Calculated mean nearest-neighbour distance, Debye temperature, minimum optical phonon frequency and elastic constant C13 of crystals of four elements

In this table, 15 crystals of four elements appear with their mean nearest-neighbour distance, Debye temperature, minimum optical phonon frequency and elastic constant C13. None of the numbers were measured. All were calculated with PBEsol in VASP.

| crystal | structure | mean nearest-neighbour distance (Å) | elastic Debye temperature (K) | min. optical phonon at Γ (cm⁻¹) | C13 (GPa) |
|---|---|---|---|---|---|
| Li2TaAsO6 | R-3 | 1.8793 | 663.4 | 85.29 | 129 |
| Rb2TaNbO6 | P4/mmm | 2.1786 | 603.6 | -223.80 | 84 |
| Co3NiSi3Ge | R3 | 2.3163 | 560.9 | 170.48 | 144 |
| ScGa2InO6 | P3m1 | 2.0147 | 467.5 | 77.56 | 106 |
| Ga3CuP2S2 | P-4m2 | 2.3110 | 394.7 | 68.89 | 65 |
| ScInCu2O4 | P-3m1 | 1.9002 | 389.4 | 44.54 | 109 |
| ScAlBi2O6 | P-6m2 | 2.0453 | 366.5 | 48.94 | 130 |
| AlGa2InAs4 | P-42m | 2.4854 | 310.2 | 57.60 | 49 |
| Ga2In3As3P2 | R3m | 2.4788 | 290.4 | 35.32 | 35 |
| Ga4B2Sb3As3 | P3m1 | 2.3823 | 285.4 | 33.87 | 40 |
| GeSnSeS | R3m | 2.7288 | 273.6 | 62.67 | 34 |
| AlIn3Sb2P2 | R3m | 2.6096 | 242.1 | 27.14 | 32 |
| Be2Cd2TeSe3 | P3m1 | 2.3843 | 236.7 | 25.73 | 38 |
| SnPb4Se2S3 | I4/mmm | 2.9332 | 223.8 | -75.86 | 13 |
| ZnCd2TeS2 | P3m1 | 2.5124 | 208.2 | 29.29 | 39 |

The highest elastic constant C13 in the table belongs to Co3NiSi3Ge, at 144 GPa, and the lowest to SnPb4Se2S3, at 13 GPa. Across the table, a smaller mean nearest-neighbour distance is mostly found in crystals whose elastic constant C13 is higher. One exception is Co3NiSi3Ge: its elastic constant C13 is higher than that of ScGa2InO6 (144 GPa against 106 GPa), yet its mean nearest-neighbour distance is larger, at 2.3163 Å against 2.0147 Å. In the comparison of ScAlBi2O6 with ScInCu2O4, the tendency breaks down as well. The elastic constant C13 is higher for ScAlBi2O6 (130 GPa) than for ScInCu2O4 (109 GPa), but the mean nearest-neighbour distance of ScAlBi2O6, 2.0453 Å, is larger than the 1.9002 Å found for ScInCu2O4. Averaged over the 5 crystals that contain oxygen, the elastic constant C13 is 112 GPa, against 49 GPa for the rest. Phonon frequencies below zero in this table are imaginary frequencies written with a minus sign. They show that the structure is not stable in this form.